## Values of bulk modulus, formation energy and shear modulus in crystals of space group P1 that contain sulfur

Below you will find 14 crystals of space group P1 that contain sulfur, each with its bulk modulus, formation energy and shear modulus as calculated in UPET 0.3.1 with PET-MAD-S 1.6.

```
crystal,bulk modulus (GPa),formation energy (eV/atom),shear modulus (GPa)
ZrHfTi2S8,96.4,-1.5032,43.25
Zr4Se3S5,80.7,-1.6440,34.96
AlGaCu2SeS3,75.4,-0.8125,31.81
AlInCu2SeS3,71.0,-0.7785,26.73
Hf2Sn2TeSe2S5,40.5,-1.0027,23.49
Zn3Cd3Te4SeS,45.5,-0.6360,18.59
Mg4Ga2Ag2Se3S5,55.5,-1.1018,18.45
Zn4Cd8Te4Se3S5,51.1,-0.7238,17.61
Zn4Cd8Te4SeS7,52.9,-0.7368,17.15
Ga2In6Te6SeS,38.0,-0.3891,17.03
Cd12TeSeS10,57.1,-0.7931,15.42
Li4Ge2Se5S,30.8,-0.9249,14.06
In2Se2S,25.1,-0.7111,13.85
Si2Sn2Se7S,20.7,-0.4813,13.12
```

- The formation energy ranges from -1.6440 eV/atom for Zr4Se3S5 up to -0.3891 eV/atom for Ga2In6Te6SeS.
- On the whole, the bulk modulus goes down as the formation energy goes up: where the formation energy is higher, the bulk modulus is mostly lower.
- The tendency does not hold for AlInCu2SeS3 and Hf2Sn2TeSe2S5. Although AlInCu2SeS3 has a higher formation energy (-0.7785 eV/atom against -1.0027 eV/atom), its bulk modulus (71.0 GPa) is higher than that of Hf2Sn2TeSe2S5 (40.5 GPa).
- Among the 3 crystals that contain indium, the formation energy averages -0.6262 eV/atom, while the other crystals average -0.9418 eV/atom.